## Calculated static permittivity, volume per atom and electronic permittivity of crystals that contain calcium

The following table gives calculated static permittivity, volume per atom and electronic permittivity for 7 crystals that contain calcium. The calculations used PBE as implemented in VASP 6.6.1.

```
crystal            static relative permittivity  volume per atom (Å³)  electronic relative permittivity
CaTi2PbO6 (Amm2)                          25.41                 13.26                             5.465
CaTiO3 (R-3)                              20.34                 12.44                             4.675
CaReH9 (P6_3/mmc)                         27.54                  8.36                             4.317
CaCl2 (fluorite)                          11.03                 25.61                             3.084
CaZnF4 (P4/mmm)                           17.54                 12.43                             2.532
CaF2 (Pmc2_1)                              9.15                 14.70                             2.240
Sr3CaF8 (Pm-3m)                            8.12                 16.09                             2.228
```

As the volume per atom increases, the static permittivity tends to decrease. One departure from the trend concerns CaTi2PbO6 and CaZnF4. The volume per atom is 13.26 Å³ for CaTi2PbO6 and 12.43 Å³ for CaZnF4, while the static permittivity is 25.41 and 17.54 respectively, so the static permittivity of CaTi2PbO6 is higher. Among the crystals listed, CaCl2 has the largest volume per atom, at 25.61 Å³, and CaReH9 the smallest volume per atom, at 8.36 Å³.